For 9 crystals of space group Imma, the maximum atomic spin moments below were computed with PBE using FLEUR MaX-R8.1. The mean atomic mass is not a calculated result but follows from the formula.

| crystal | mean atomic mass (u) | max. spin moment of an atom (μB) |
|---|---|---|
| CrFeCoO4 | 33.0 | 2.6 |
| TiMnZnO4 | 33.2 | 4.1 |
| AlCo | 43.0 | 0.0 |
| FeCo | 57.4 | 2.7 |
| ScFeRh | 67.9 | 2.2 |
| YFeCu | 69.4 | 1.8 |
| YCoCu | 70.5 | 0.9 |
| GdFePt | 136.1 | 6.8 |
| LuFePt | 142.0 | 2.5 |

The largest maximum atomic spin moment belongs to GdFePt (6.8 μB), the smallest to AlCo (0.0 μB). No clear link between maximum atomic spin moment and mean atomic mass appears in these values.